For 9 crystals that contain oxygen I ran WC calculations in SIESTA to get the volume per atom and minimum optical phonon frequency. The values are in the table.

```
crystal             volume per atom (Å³)  min. optical phonon at Γ (cm⁻¹)
LiAlO2 (R-3m)                       8.19                              269
LiNbO2 (P6_3/mmc)                   9.53                               72
MgO2 (Pa-3)                         9.62                              215
GaCuO2 (P6_3/mmc)                  11.08                               45
Cu2O (Pn-3m)                       12.68                               53
LuTaO4 (Cmmm)                      12.72                              -76
BaTi2SnO6 (Amm2)                   12.84                               69
Mg2ZrSnO6 (P4/mmm)                 13.28                             -258
WO3 (ReO3 type)                    13.86                             -245
```

- The volume per atom of WO3, 13.86 Å³, is the largest volume per atom here, while that of LiAlO2, 8.19 Å³, is the smallest volume per atom.
- On the whole the minimum optical phonon frequency falls as the volume per atom rises, with some exceptions.
- I note BaTi2SnO6 as an exception. Against GaCuO2, it has the larger volume per atom (12.84 Å³ against 11.08 Å³), while its minimum optical phonon frequency is higher (69 cm⁻¹ against 45 cm⁻¹).

Negative values in this phonon table are imaginary frequencies. If a structure has one, I take it that the structure is not stable as it stands here.